For 7 crystals that contain oxygen, we calculated the minimum direct gap, effective electron mass and effective hole mass with PBE, running CP2K. Here is what came out. Before these calculations, we relaxed all structures with rVV10. The mean atomic mass needs no calculation, since the formula fixes it.

```
crystal     structure  mean atomic mass (u)  minimum direct gap (eV)  electron mass (mₑ)  hole mass (mₑ)
HfTi2Ge3O9       P4mm                 42.41                    2.595               0.430             0.7
BaSnO2         Cmc2_1                 72.01                    1.312               0.497             0.6
HfGe3Sn2O9       P4mm                 51.85                    2.068               0.511             1.7
TaPb2BiO6        Pmm2                 90.03                    1.614               0.552             1.3
WMoO6          P2_1/m                 46.97                    2.171               0.586             1.8
CrMo3O12           Pm                 33.24                    1.306               1.627             1.8
CrMoO6         P2_1/m                 30.49                    1.612               1.757             2.1
```

Where the effective hole mass is larger, the effective electron mass is usually larger too. Compare HfTi2Ge3O9 with BaSnO2. The effective hole mass is larger for HfTi2Ge3O9 (0.7 mₑ against 0.6 mₑ), but the effective electron mass of HfTi2Ge3O9 is smaller (0.430 mₑ against 0.497 mₑ). Averaged over the 3 crystals that contain molybdenum, the effective electron mass is 1.323 mₑ. The other crystals average 0.497 mₑ.